Listed below are 11 crystals that contain arsenic together with their minimum optical phonon frequency and band gap. Each value is the result of an r2SCAN calculation performed in the unnamed plane-wave code.

```
crystal           min. optical phonon at Γ (cm⁻¹)  band gap (eV)
In7Sb6As (R3m)                                 21           0.00
Ga8As7P (P3m1)                                 32           1.01
Al3GaInAs5 (R3m)                               42           0.94
AlInAs2 (R3m)                                  59           1.06
Na3As (P6_3/mmc)                               63           0.68
InAs (NiAs type)                               69           0.00
Al4SbAsP2 (Cm)                                 74           1.08
Al3InAs4 (P-43m)                               76           1.88
Cu6PtAs (Fm-3m)                                87           0.00
Mo6As5P (P-62m)                               140           0.00
Mo2SbAs (P-6m2)                               155           0.00
```

The 4 crystals that contain aluminium have a mean band gap of 1.24 eV, compared with 0.24 eV for the remaining ones. For the crystals listed, the minimum optical phonon frequency gives no reliable indication of the band gap.